Computed volume per atom, Young's modulus and Poisson's ratio for a set of crystals that contain arsenic

Here the volume per atom, Young's modulus and Poisson's ratio of 7 crystals that contain arsenic are shown. Each value was calculated in the unnamed plane-wave code, with r2SCAN as the method.

| crystal | structure | volume per atom (Å³) | Young's modulus (GPa) | Poisson's ratio |
|---|---|---|---|---|
| MoAs | NiAs type | 16.168 | 301.99 | 0.24 |
| RuAs2 | Pnnm | 16.858 | 288.36 | 0.21 |
| Al5Ga3As4N4 | Cm | 16.631 | 119.88 | 0.31 |
| GaAlAs2 | P3m1 | 22.827 | 112.68 | 0.25 |
| AlAs | zinc blende | 22.881 | 112.61 | 0.25 |
| In3AsPN | P3m1 | 22.995 | 77.42 | 0.33 |
| TaGaCd2As4 | Pmm2 | 26.016 | 49.63 | 0.37 |

The smallest volume per atom in this set, 16.168 Å³, belongs to MoAs, and the largest volume per atom, 26.016 Å³, belongs to TaGaCd2As4. A larger volume per atom mostly goes with a lower Young's modulus in this table, but not in every case. Not all crystals follow the trend, as RuAs2 and Al5Ga3As4N4 show. The volume per atom is larger for RuAs2 (16.858 Å³ versus 16.631 Å³), but the Young's modulus of RuAs2, 288.36 GPa, is higher than that of Al5Ga3As4N4, 119.88 GPa. If RuAs2 is compared with Al5Ga3As4N4, almost equal values of volume per atom are found, 16.858 Å³ and 16.631 Å³. The Young's modulus is clearly different, though: 288.36 GPa and 119.88 GPa.